# Calculated band gaps of crystals that contain germanium

For 20 crystals that contain germanium, the band gaps were calculated with r2SCAN+rVV10 in the unnamed code and are given below. Before these calculations, all structures were relaxed with PBEsol. No calculation is involved in the mean atomic mass. It is fixed by the formula.

| crystal | band gap (eV) | mean atomic mass (u) |
|---|---|---|
| HfSi4GeN8 (Pm) | 3.3 | 34.0 |
| SiGe2SnO8 (P-1) | 2.5 | 35.0 |
| Li2WGeO6 (P4/m) | 2.2 | 36.6 |
| Zr2TiGe3O9 (Amm2) | 2.7 | 39.5 |
| Sr2VGeO6 (P-3m1) | 0.3 | 39.5 |
| HfSiGe2O8 (Pm) | 2.5 | 40.0 |
| Si3GePbC5 (R3m) | 0.4 | 42.4 |
| Si2Ge (Cm) | 0.6 | 42.9 |
| Si5Ge3 (Cm) | 0.6 | 44.8 |
| Sr2ReGeO6 (P-3m1) | 0.8 | 53.0 |
| Ge4PbC5 (R3m) | 0.9 | 55.8 |
| Hf3GeO8 (C2) | 5.0 | 61.3 |
| Si3Ge6Sn (Cm) | 0.4 | 63.9 |
| CrAg6GeS8 (Pm) | 0.3 | 64.3 |
| SiGe9 (R3m) | 0.5 | 68.2 |
| Ti2Pt2Si3Ge (Pm) | 0.0 | 80.3 |
| Ni2Pt2Si3Ge (Pm) | 0.0 | 83.1 |
| NiPtSiGe (Pmn2_1) | 0.0 | 88.6 |
| PdPtSiGe (Pmn2_1) | 0.0 | 100.6 |
| GeSnPb3C3 (P3m1) | 0.0 | 106.1 |

Where the mean atomic mass is higher, the band gap is usually smaller. Hf3GeO8 has a higher mean atomic mass than Sr2VGeO6, 61.3 u against 39.5 u, but a larger band gap, 5.0 eV against 0.3 eV. This runs against the trend. The 3 crystals that contain hafnium have a mean band gap of 3.6 eV. For the others, the mean is 0.7 eV. A similar mean atomic mass does not imply a similar band gap: Sr2VGeO6 has 39.5 u and 0.3 eV, HfSiGe2O8 has 40.0 u and 2.5 eV.